**Computed minimum direct gap and formation energy of selected crystals of space group Cm**

This table holds calculated minimum direct gap and formation energy for 11 crystals of space group Cm. The calculations were done in VASP 6.6.1 at the HSE06 level. Unlike the other columns, the mean atomic mass is taken from the formula, not from the calculations.

| crystal | minimum direct gap (eV) | mean atomic mass (u) | formation energy (eV/atom) |
|---|---|---|---|
| Li3AlGa2O6 | 2.8 | 23.6 | -2.154 |
| MgVSbO6 | 3.6 | 32.6 | -2.065 |
| CaInAgSe3 | 1.3 | 83.3 | -0.990 |
| MgHgS2 | 2.1 | 72.3 | -0.877 |
| Ga2B3N5 | 5.1 | 24.2 | -0.744 |
| ZnGaAgSe3 | 1.1 | 80.0 | -0.658 |
| Ag2HgSiTe3O | 1.3 | 105.4 | -0.437 |
| Cu2HgSiTeSeS2 | 1.3 | 78.3 | -0.393 |
| Ag2HgSiTe3S | 1.1 | 107.4 | -0.252 |
| Ag2HgSiTe3Se | 0.9 | 113.3 | -0.240 |
| Ge2Bi2S5 | 1.1 | 80.4 | -0.217 |

Of the crystals in the table, Ga2B3N5 has the largest minimum direct gap (5.1 eV) and Ag2HgSiTe3Se the smallest (0.9 eV). In most cases, the crystals with a higher mean atomic mass are those with a smaller minimum direct gap. The tendency does not hold for Ag2HgSiTe3O and ZnGaAgSe3. With 105.4 u against 80.0 u, Ag2HgSiTe3O has the higher mean atomic mass, but with 1.3 eV against 1.1 eV, its minimum direct gap is larger. The 5 crystals that contain silver have a mean minimum direct gap of 1.1 eV. For the others, the mean is 2.7 eV. Along Ag2HgSiTe3O 1.3 eV, Ag2HgSiTe3S 1.1 eV, Ag2HgSiTe3Se 0.9 eV, where only one element moves down its group, the minimum direct gap falls step by step.